## Computed minimum optical phonon frequency, density and maximum zone-centre phonon frequency without LO shift for crystals of space group P3m1

Below are 15 crystals of space group P3m1. The minimum optical phonon frequency, density and maximum zone-centre phonon frequency without LO shift in the table come from PET-OMAD-S calculations run in UPET.

```
crystal,min. optical phonon at Γ (cm⁻¹),density (g/cm³),"max. phonon at Γ, no LO shift (cm⁻¹)"
MgAl2GeC,170.24,3.532,533
Al2InBP4,49.34,3.263,675
HfSi7C8,-88.52,4.445,897
AlWCO,81.98,8.619,821
MgCu2SeS2,46.66,4.206,346
TaNbVN3,142.35,10.198,628
GaIn2Te2Se,60.51,6.723,126
ZrSi2SnC2,33.25,5.193,860
Nb6WAs5C2,53.43,8.953,544
Zn3HgSe4,24.99,6.195,231
GaIn2Sb2P,34.62,5.408,301
Al3SbP2,60.06,3.181,424
TiZnN2,53.01,5.614,700
Al3GaPN3,109.87,3.656,742
Si7GeC8,92.68,3.597,892
```

- TaNbVN3 has the highest density in the table at 10.198 g/cm³, and Al3SbP2 the lowest density at 3.181 g/cm³.
- Sorting by maximum zone-centre phonon frequency without LO shift does not put the density in any recognizable order.
- The 4 crystals that contain phosphorus have a mean density of 3.877 g/cm³, against 6.116 g/cm³ for the rest.

The table lists imaginary phonon frequencies as negative numbers. If one appears, the structure in this form is not stable.